The numbers below are calculated, not measured. They give volume per atom and density for 16 crystals of space group Cmcm, from PBE runs in VASP 6.6.1. I didn't calculate the mean atomic mass. It's taken from the formula of each crystal.

| crystal | volume per atom (Å³) | density (g/cm³) | mean atomic mass (u) |
|---|---|---|---|
| BeC | 6.59 | 2.65 | 10.51 |
| SiB | 10.36 | 3.12 | 19.45 |
| Co | 10.85 | 9.02 | 58.93 |
| CaSn2O5 | 14.83 | 5.00 | 44.69 |
| BeS | 16.39 | 2.08 | 20.54 |
| CaC | 16.41 | 2.63 | 26.04 |
| GaSi | 17.77 | 4.57 | 48.90 |
| La2SnO5 | 17.94 | 5.51 | 59.57 |
| WSn | 19.98 | 12.57 | 151.28 |
| La2Zn5Si | 20.67 | 6.35 | 79.10 |
| CdP | 21.19 | 5.62 | 71.69 |
| Ga2TeS5 | 23.77 | 3.73 | 53.42 |
| Hf | 23.79 | 12.46 | 178.49 |
| BiAs | 28.28 | 8.34 | 141.95 |
| SiCl | 28.97 | 1.82 | 31.77 |
| CsAg | 46.84 | 4.27 | 120.39 |

Crystals with a higher mean atomic mass mostly have a larger volume per atom as well. It's a tendency, not a rule. SiCl and WSn are a counterexample. With 151.28 u against 31.77 u, WSn has the higher mean atomic mass. But its volume per atom is smaller: 19.98 Å³, against 28.97 Å³ for SiCl. For volume per atom, CsAg is at the top with 46.84 Å³. BeC is at the bottom with 6.59 Å³.